Here you'll find 11 crystals of space group P31m. For each, the bulk modulus and elastic constant C13 were calculated with PET-MAD-S 1.6 in UPET 0.3.1.

| crystal | bulk modulus (GPa) | C13 (GPa) |
|---|---|---|
| Al3Ga2InSb6 | 49.12 | 23 |
| Al5GaP6 | 81.46 | 36 |
| Al6P5N | 96.16 | 45 |
| In5BN6 | 166.41 | 108 |
| AlGa3In2N6 | 173.15 | 97 |
| B6P5N | 185.35 | 36 |
| Al2Ga3InN6 | 186.22 | 97 |
| Al5GaN6 | 192.75 | 95 |
| AlMoC | 201.34 | 150 |
| TaNbC | 240.33 | 172 |
| TiWN | 251.49 | 195 |

- Crystals with a higher bulk modulus tend to have a higher elastic constant C13 as well.
- Compare Al5GaN6 with In5BN6. Although the bulk modulus of Al5GaN6 is higher (192.75 GPa against 166.41 GPa), its elastic constant C13 is lower, at 95 GPa against 108 GPa.
- The mean bulk modulus is 140.03 GPa across the 7 crystals that contain aluminium, compared with 210.90 GPa across the others.